# Results for crystals that contain boron: estimated Vickers hardness, formation energy, Poisson's ratio and Debye temperature

The table below lists the estimated Vickers hardness, formation energy, Poisson's ratio and Debye temperature of 9 crystals that contain boron, which I calculated with PET-OMat-S in UPET.

| crystal | structure | estimated Vickers hardness (GPa) | formation energy (eV/atom) | Poisson's ratio | elastic Debye temperature (K) |
|---|---|---|---|---|---|
| In4B4Sb5As3 | Pmm2 | 2.76 | 0.323 | 0.36 | 206.9 |
| GaB3SbAs3 | R3m | 10.24 | 0.202 | 0.21 | 452.3 |
| In2BSb3 | Imm2 | 3.94 | 0.184 | 0.27 | 229.9 |
| Ga2B2Sb3P | Fmm2 | 6.29 | 0.179 | 0.26 | 331.2 |
| Al2InB3SbAs5 | Cm | 7.12 | 0.091 | 0.24 | 380.9 |
| AlBAs2 | P3m1 | 9.20 | 0.002 | 0.20 | 473.6 |
| Ga2B2SbP3 | Fmm2 | 8.68 | -0.034 | 0.25 | 457.2 |
| AlGaBAs3 | P3m1 | 6.88 | -0.084 | 0.25 | 384.5 |
| Ga3BP4 | P-43m | 8.88 | -0.285 | 0.23 | 485.7 |

I find the highest formation energy for In4B4Sb5As3, at 0.323 eV/atom, and the lowest for Ga3BP4, at -0.285 eV/atom. On the whole, crystals with a higher formation energy have a lower Debye temperature, though the rule is not strict. I would point to GaB3SbAs3 and Ga2B2Sb3P as a case that goes against this. Although GaB3SbAs3 has the higher formation energy (0.202 eV/atom, compared with 0.179 eV/atom), its Debye temperature (452.3 K) is higher than that of Ga2B2Sb3P (331.2 K). The 6 crystals that contain antimony have a mean formation energy of 0.158 eV/atom, the others one of -0.122 eV/atom. I should add that calculations of this kind cannot show whether every crystal here can be made. Some exist only on paper.